Worked example: the effective electron mass and mean nearest-neighbour distance of sheets that contain tungsten

The following table gives calculated values for the effective electron mass and mean nearest-neighbour distance of 9 sheets that contain tungsten. The calculations were carried out in VASP 6.6.1 with r2SCAN.

| crystal | electron mass (mₑ) | mean nearest-neighbour distance (Å) |
|---|---|---|
| W2MoTe4Se2 | 0.41 | 2.6403 |
| W2TeSe3 | 0.35 | 2.5657 |
| WMo3Te2Se6 | 0.50 | 2.5636 |
| W2MoTe3Se2S | 0.44 | 2.5532 |
| W2Mo2Te4SeS3 | 0.53 | 2.5263 |
| W2TeS3 | 0.40 | 2.4582 |
| W2SeS3 | 0.31 | 2.4279 |
| WMo3Se2S6 | 0.42 | 2.4248 |
| NbReWS6 | 1.12 | 2.4044 |

The effective electron mass ranges from 0.31 mₑ for W2SeS3 to 1.12 mₑ for NbReWS6. We find no clear connection between mean nearest-neighbour distance and effective electron mass among these crystals.